Listed below are 8 sheets that contain sulfur together with their ionisation energy, electron affinity and band gap, as calculated in GPAW 26.7.0 at the PBEsol level. The crystal structures had been relaxed beforehand with a different method, r2SCAN+D3(BJ).

```
crystal          form  ionisation energy (eV)  electron affinity (eV)  band gap (eV)
Hf2SnS6  single layer                    6.57                     5.5            1.0
TiSn2S6      2 layers                    6.42                     5.9            0.5
HfTiS4   single layer                    6.09                     5.7            0.4
MoS2     single layer                    5.99                     4.3            1.7
HfS3         2 layers                    5.89                     4.9            1.0
InS          4 layers                    5.89                     4.9            1.0
HfSeS        5 layers                    5.76                     5.2            0.5
WMoSe3S      2 layers                    4.91                     3.8            1.1
```

For the band gap, the extremes are MoS2 (1.7 eV) and HfTiS4 (0.4 eV), the former being the largest and the latter the smallest. The electron affinity and the band gap tend to move in opposite directions: a larger electron affinity mostly goes with a smaller band gap. One case running against this is Hf2SnS6, whose electron affinity (5.5 eV) exceeds that of HfSeS (5.2 eV) while its band gap (1.0 eV) is larger than that of HfSeS (0.5 eV).